Here we give calculated density of states near the Fermi level, formation energy and mean nearest-neighbour distance for 14 crystals of space group Fm-3m. All values come from PBEsol runs in VASP.

```
crystal	DOS within 0.2 eV of the Fermi level (states/eV per atom)	formation energy (eV/atom)	mean nearest-neighbour distance (Å)
K2AuPCl6	0.111	-1.029	2.642
K2MnAgF6	0.197	-2.317	2.189
Rb2MnAgF6	0.213	-2.335	2.202
La2MnCrS6	0.329	-1.274	2.475
Ba2NiWS6	0.396	-1.039	2.524
La2TiVS6	0.456	-1.550	2.485
Ba2FeCoO6	0.489	-1.864	2.098
Mg3WS6	0.525	-0.345	2.535
ZrNbCl6	0.625	-1.393	2.421
HfTiIr6	0.730	-0.756	2.743
GaRu3	0.891	0.129	2.609
K2AgWI6	1.069	-0.598	3.009
TaNi3	1.112	-0.193	2.503
V3Si	1.228	-0.349	2.538
```

The highest formation energy in the table belongs to GaRu3 (0.129 eV/atom), the lowest to Rb2MnAgF6 (−2.335 eV/atom). Broadly, a higher formation energy goes with a larger mean nearest-neighbour distance in this set. TaNi3 runs against this trend: its formation energy is higher than that of K2AuPCl6 (−0.193 eV/atom against −1.029 eV/atom), yet its mean nearest-neighbour distance, at 2.503 Å, is smaller than the 2.642 Å of K2AuPCl6. Taken as a group, the 3 crystals that contain manganese have a mean formation energy of −1.975 eV/atom, while the others have one of −0.817 eV/atom. Some of these crystals exist only on paper, and calculations like these cannot tell which ones can be made.